Calculated values of formation energy and band gap across crystals of space group Pmma that contain oxygen

For 10 crystals of space group Pmma that contain oxygen, we calculated the formation energy and band gap with r2SCAN, using GPAW 26.7.0, and the results are collected in the table below. Unlike the other columns, the mean atomic mass comes from the formula rather than from the calculations.

\begin{tabular}{lrrr}
\hline
crystal & mean atomic mass (u) & formation energy (eV/atom) & band gap (eV) \\
\hline
TiNbO4 & 34 & -2.92 & 0.00 \\
LuHfNO2 & 80 & -2.64 & 1.50 \\
Ba2SO & 81 & -2.41 & 1.68 \\
NaLaZr2O6 & 44 & -3.48 & 4.22 \\
BaCuO2 & 58 & -1.72 & 0.00 \\
Pb2SO & 116 & -0.69 & 0.00 \\
IrMoO5 & 53 & -1.43 & 0.00 \\
TiSiO4 & 23 & -3.02 & 3.82 \\
BaSrPb2O6 & 74 & -1.91 & 0.51 \\
SrCaSn2O6 & 46 & -2.47 & 2.76 \\
\hline
\end{tabular}

Crystals with a larger band gap tend to have a lower formation energy. Compare Ba2SO with TiNbO4. The band gap is larger for Ba2SO (1.68 eV against 0.00 eV), but the formation energy of Ba2SO is higher (-2.41 eV/atom against -2.92 eV/atom).

The calculations do not establish that every crystal listed here can be made, and a few of them exist only on paper.